# Calculation of densities of states near the Fermi level for crystals of space group Cmmm

The table lists the densities of states near the Fermi level of 6 crystals of space group Cmmm, as calculated with LDA (VWN) in FLEUR. Relaxation of the crystal structures was carried out earlier with r2SCAN. The mean atomic mass is included for reference and follows from the formula rather than from the calculations.

| crystal | DOS within 0.2 eV of the Fermi level (states/eV per atom) | mean atomic mass (u) |
|---|---|---|
| RuWO4 | 0.49 | 58 |
| ZrHf2N | 0.46 | 116 |
| V5Au | 0.97 | 75 |
| RuSiO4 | 0.40 | 32 |
| IrWO4 | 0.28 | 73 |
| V5Ru | 0.99 | 59 |

The density of states near the Fermi level ranges from 0.28 states/eV per atom for IrWO4 to 0.99 states/eV per atom for V5Ru. No clear relation between the mean atomic mass and the density of states near the Fermi level is seen in this table.